# Calculated refractive index at 589 nm and volume per atom of crystals that contain cadmium

All the values in the table below come from calculations, not measurements: HSE06 in VASP was used to work out the refractive index at 589 nm and volume per atom of 11 crystals that contain cadmium.

```json
[
  {"crystal": "CdCu2SiTe4", "structure": "Ama2", "refractive index at 589 nm": 3.34, "volume per atom (Å³)": 28.4},
  {"crystal": "CdCu2SiTe4", "structure": "I-4", "refractive index at 589 nm": 3.45, "volume per atom (Å³)": 28.4},
  {"crystal": "CsCdF3", "structure": "cubic perovskite", "refractive index at 589 nm": 1.51, "volume per atom (Å³)": 18.4},
  {"crystal": "CdCu2SiTe4", "structure": "I-42m", "refractive index at 589 nm": 3.36, "volume per atom (Å³)": 28.3},
  {"crystal": "CdGeP2", "structure": "I-42d", "refractive index at 589 nm": 3.51, "volume per atom (Å³)": 22.5},
  {"crystal": "CdCu2SiTe4", "structure": "Aem2", "refractive index at 589 nm": 3.47, "volume per atom (Å³)": 28.4},
  {"crystal": "NaCdF3", "structure": "cubic perovskite", "refractive index at 589 nm": 1.35, "volume per atom (Å³)": 16.9},
  {"crystal": "Ba3CdO4", "structure": "Amm2", "refractive index at 589 nm": 2.08, "volume per atom (Å³)": 20.1},
  {"crystal": "RbCdF3", "structure": "cubic perovskite", "refractive index at 589 nm": 1.44, "volume per atom (Å³)": 17.7},
  {"crystal": "KCdF3", "structure": "cubic perovskite", "refractive index at 589 nm": 1.41, "volume per atom (Å³)": 17.4},
  {"crystal": "Mg5CdO6", "structure": "P-6m2", "refractive index at 589 nm": 1.69, "volume per atom (Å³)": 12.0}
]
```

The refractive index at 589 nm ranges from 1.35 for NaCdF3 up to 3.51 for CdGeP2. Broadly speaking, where the refractive index at 589 nm is higher, the volume per atom is larger as well.

Not every pair follows this. The volume per atom of CdGeP2 (22.5 Å³) is smaller than that of CdCu2SiTe4 (Ama2) (28.4 Å³), even though CdGeP2 has a higher refractive index at 589 nm, 3.51 against 3.34. Comparing Mg5CdO6 with RbCdF3 gives another counter-example. Of the two, Mg5CdO6 has the higher refractive index at 589 nm, 1.69 rather than 1.44, and yet the volume per atom of Mg5CdO6, 12.0 Å³, is smaller than the 17.7 Å³ found for RbCdF3. The series NaCdF3 1.35, KCdF3 1.41, RbCdF3 1.44, CsCdF3 1.51 changes just one element, going down a group of the periodic table. At each step, the refractive index at 589 nm increases.